Data on crystals that contain aluminium: band gaps

For 11 crystals that contain aluminium, the band gaps given here were obtained from PBE0@PBE calculations carried out with GPAW. The crystal structures used here had been relaxed beforehand with PBEsol. The mean atomic mass needs no calculation of the crystal and is obtained from the formula alone.

<table>
<tr><th>crystal</th><th>band gap (eV)</th><th>mean atomic mass (u)</th></tr>
<tr><td>AlSb (zinc blende)</td><td>2.365</td><td>74.37</td></tr>
<tr><td>YAlSe3 (R32)</td><td>2.671</td><td>70.56</td></tr>
<tr><td>AlGaBi2O6 (R3)</td><td>4.735</td><td>61.07</td></tr>
<tr><td>Al4BSb2As3 (Imm2)</td><td>1.457</td><td>58.70</td></tr>
<tr><td>AlGa2InAsP3 (Pm)</td><td>2.424</td><td>56.14</td></tr>
<tr><td>AlGa3P4 (Amm2)</td><td>2.892</td><td>45.01</td></tr>
<tr><td>Al2InP3 (I-4m2)</td><td>2.880</td><td>43.62</td></tr>
<tr><td>La2YAl3O9 (Cmmm)</td><td>5.695</td><td>39.44</td></tr>
<tr><td>Al3GaO6 (Pm)</td><td>5.476</td><td>24.67</td></tr>
<tr><td>AlN (P6_3/mmc)</td><td>5.337</td><td>20.49</td></tr>
<tr><td>Li3Al2GaO6 (C2/m)</td><td>7.742</td><td>20.04</td></tr>
</table>

The mean atomic mass and the band gap tend to move in opposite directions: where the mean atomic mass is higher, the band gap is mostly smaller. This is not without exceptions. YAlSe3, whose mean atomic mass of 70.56 u is higher than that of Al4BSb2As3 (58.70 u), has a band gap of 2.671 eV, which is larger than the 1.457 eV of Al4BSb2As3. Among the entries, Li3Al2GaO6 has the largest band gap at 7.742 eV, while Al4BSb2As3 has the smallest, at 1.457 eV. Taken separately, the 4 crystals that contain oxygen average 5.912 eV in band gap, and the rest average 2.861 eV.